# Debye temperature and minimum direct gap for a set of crystals that contain indium

Below are 12 crystals that contain indium. Their Debye temperature and minimum direct gap come from PBEsol calculations run in VASP.

| crystal | structure | elastic Debye temperature (K) | minimum direct gap (eV) |
|---|---|---|---|
| LuScAlInO6 | R3 | 500 | 3.586 |
| Sc2AlInN4 | R-3m | 708 | 2.025 |
| Sc2AlInN4 | R3m | 738 | 1.526 |
| AlGa2In3P6 | C222 | 358 | 1.156 |
| In2HgS4 | I-4 | 196 | 1.065 |
| Sc2AlInN4 | Cmmm | 762 | 0.830 |
| AlGaIn2As2P2 | Fmm2 | 319 | 0.683 |
| GaInAg2O4 | P2/m | 328 | 0.416 |
| AlInSe3 | R3c | 268 | 0.358 |
| AlInSbAs | Pmm2 | 256 | 0.178 |
| AlIn2As3 | P3m1 | 272 | 0.174 |
| AlGa2InSb4 | Pmm2 | 241 | 0.146 |

On the whole, the Debye temperature rises with the minimum direct gap: where the minimum direct gap is larger, the Debye temperature tends to be higher too. One case against the tendency: In2HgS4 has a minimum direct gap of 1.065 eV and AlIn2As3 one of 0.174 eV, but the Debye temperature of In2HgS4 (196 K) is lower than that of AlIn2As3 (272 K).